# On the substitution energy and density of states near the Fermi level of point defects in crystals that contain nickel

For 9 point defects in crystals that contain nickel, the substitution energy and density of states near the Fermi level were calculated with PBEsol using GPAW, and the results are gathered in the following table.

| crystal | crystal structure | defect | substitution energy (eV) | DOS within 0.4 eV of the Fermi level (states/eV per atom) |
|---|---|---|---|---|
| Co3NiSi8 | Cmmm | Au-doped, cell of 24 atoms | 2.3 | 0.203 |
| NiPdSi | P-62m | Sb-doped, cell of 27 atoms | 1.9 | 0.233 |
| Co2NiRuSi8 | P4/mmm | Au-doped, cell of 24 atoms | 1.8 | 0.294 |
| NiPdSiGe | P2_1 | Cu-doped, cell of 32 atoms | 1.0 | 0.345 |
| Ni2Si | Pnma | Co-doped, cell of 24 atoms | 0.1 | 0.432 |
| Al2NiAgRu | I4mm | Pt-doped, cell of 25 atoms | -1.1 | 0.483 |
| TiNiSi2 | P4/mmm | Nb-doped, cell of 32 atoms | 0.6 | 0.505 |
| FeCo2Ni | P4/mmm | Ga-doped, cell of 32 atoms | -0.5 | 1.056 |
| CoNiSi | half-Heusler | Ge-doped, cell of 24 atoms | 0.4 | 1.279 |

Of all the crystals listed, Ge-doped CoNiSi shows the highest density of states near the Fermi level (1.279 states/eV per atom), while the lowest density of states near the Fermi level belongs to Au-doped Co3NiSi8 (0.203 states/eV per atom). In most cases, a crystal whose density of states near the Fermi level is higher than that of another has the lower substitution energy of the two, though some pairs depart from this pattern. An exception can be seen in Ge-doped CoNiSi compared with Pt-doped Al2NiAgRu, since Ge-doped CoNiSi has a higher density of states near the Fermi level (1.279 states/eV per atom as opposed to 0.483 states/eV per atom) but a higher substitution energy (0.4 eV as opposed to -1.1 eV). Each defect is neutral, and its energy is calculated for atoms exchanged with the pure elements.